Crystals of space group P4/nmm compared by elastic constant C13, shear modulus and Poisson's ratio

For 10 crystals of space group P4/nmm, the elastic constant C13, shear modulus and Poisson's ratio given here were calculated with r2SCAN, using the unnamed plane-wave code.

\begin{tabular}{lrrr}
\hline
crystal & C13 (GPa) & shear modulus (GPa) & Poisson's ratio \\
\hline
TaPd & 173 & 72 & 0.3522 \\
ZrTiCu & 86 & 40 & 0.3470 \\
ZrIrP2 & 103 & 66 & 0.3264 \\
YTiSn & 47 & 43 & 0.2748 \\
RuSiGe & 85 & 90 & 0.2687 \\
WO3 & 88 & 98 & 0.2522 \\
NaMgBi & 14 & 16 & 0.2522 \\
NaMgSb & 16 & 18 & 0.2479 \\
NaMgP & 23 & 25 & 0.2456 \\
NaMgAs & 20 & 23 & 0.2426 \\
\hline
\end{tabular}

Crystals with a higher shear modulus tend, on the whole, to have a higher elastic constant C13 as well. An exception is RuSiGe compared with ZrIrP2: its shear modulus is higher, 90 GPa against 66 GPa, yet its elastic constant C13, 85 GPa, is lower than the 103 GPa of ZrIrP2. Going down the group in the series NaMgP 23 GPa, NaMgAs 20 GPa, NaMgSb 16 GPa, NaMgBi 14 GPa, the elastic constant C13 falls at each step.